Crystals of three elements: elastic constant C12, shear modulus and density

Below are SevenNet-0+D3(BJ) results for 17 crystals of three elements. The calculations were run in SevenNet and give the elastic constant C12, shear modulus and density of each crystal.

| crystal | C12 (GPa) | shear modulus (GPa) | density (g/cm³) |
|---|---|---|---|
| TiSiO4 (I4_1md) | 42.15 | 132 | 4.242 |
| Al4BiSb3 (P-4m2) | 37.29 | 16 | 4.736 |
| Zr3Hf2O10 (R-3m) | 157.77 | 99 | 7.954 |
| Ga8Se7S (P3m1) | 26.04 | 15 | 4.865 |
| Ga3InSe4 (P3m1) | 28.55 | 15 | 5.114 |
| CdH2O2 (P-3m1) | 53.32 | 19 | 4.806 |
| GeSn2Se6 (P-31m) | 33.93 | 11 | 5.712 |
| In2BiSb (P-4m2) | 28.15 | 10 | 6.335 |
| HfZn2O4 (spinel) | 147.89 | 42 | 7.503 |
| MgPbO2 (P4mm) | 66.24 | 17 | 6.447 |
| ZrSeS (P3m1) | 34.71 | 22 | 4.902 |
| ZnGeN2 (R3m) | 120.10 | 66 | 5.904 |
| ZrSi5N8 (F-43m) | 268.81 | 88 | 4.404 |
| K2PdF6 (Fm-3m) | 20.71 | 10 | 3.464 |
| Be4CdSe5 (I-4m2) | 31.95 | 26 | 4.797 |
| GaInSe2 (R3m) | 29.15 | 14 | 5.215 |
| ScInN2 (I4_1/amd) | 129.14 | 92 | 6.502 |

Of all crystals listed, ZrSi5N8 has the highest elastic constant C12 (268.81 GPa). K2PdF6 has the lowest elastic constant C12 (20.71 GPa). The elastic constant C12 generally increases with the shear modulus. This holds for most, though not necessarily all, of the crystals. Compare TiSiO4 with HfZn2O4. The shear modulus is 132 GPa for TiSiO4 and 42 GPa for HfZn2O4. The elastic constant C12, however, is 42.15 GPa for TiSiO4 and 147.89 GPa for HfZn2O4, so that of TiSiO4 is lower. The mean elastic constant C12 is 172.68 GPa for the 3 crystals that contain nitrogen. It is 52.70 GPa for all other crystals listed.